Table of change in volume per atom, distance to the site's neighbours and substitution energy for sulfur-doped crystals

The table lists change in volume per atom, distance to the site's neighbours and substitution energy for 12 sulfur-doped crystals. I calculated every value with MACE-MPA-0, running MACE.

\begin{tabular}{lrrrrr}
\hline
crystal & crystal structure & defect & change in volume (\%) & mean distance to neighbours (Å) & substitution energy (eV) \\
\hline
YSc3B8 & P6/mmm & S-doped, cell of 24 atoms & 3.473 & 1.99 & 1.5 \\
ZrSiO4 & I4\_1/amd & S-doped, cell of 48 atoms & 2.168 & 2.01 & 4.6 \\
YCuO2 & R-3m & S-doped, cell of 52 atoms & 1.513 & 2.03 & 3.2 \\
SiO2 & P1 & S-doped, cell of 60 atoms & 1.001 & 2.12 & 4.0 \\
Ca2SiO4 & I4/mmm & S-doped, cell of 35 atoms & 6.652 & 2.20 & 6.4 \\
TaNbC2 & P-6m2 & S-doped, cell of 32 atoms & 2.017 & 2.37 & 0.1 \\
Zr3O & P6\_322 & S-doped, cell of 24 atoms & 3.078 & 2.45 & 3.3 \\
Al4As3P & Pmm2 & S-doped, −2.4\% biaxial strain in the (001) plane, cell of 32 atoms & -0.526 & 2.46 & -0.5 \\
Hf5C3N2 & R-3m & S-doped, cell of 30 atoms & 1.982 & 2.48 & -0.1 \\
Sc2InN3 & Immm & S-doped, cell of 30 atoms & 3.515 & 2.48 & 0.9 \\
GaInAs2 & P-4m2 & S-doped, cell of 32 atoms & -0.571 & 2.60 & -0.2 \\
AlGaIn4As2P4 & C222 & S-doped, cell of 24 atoms & -1.148 & 2.65 & -0.5 \\
\hline
\end{tabular}

Taking the 3 crystals that contain silicon, the mean substitution energy is 5.0 eV, against 0.9 eV for the rest. There is a tendency for a higher substitution energy to come with a smaller distance to the site's neighbours. S-doped Ca2SiO4 doesn't follow this. Its substitution energy is higher than that of S-doped YSc3B8 (6.4 eV against 1.5 eV), yet its distance to the site's neighbours, 2.20 Å, is larger than the 1.99 Å of S-doped YSc3B8. These are neutral defects. The energies assume the atoms are exchanged with the pure elements.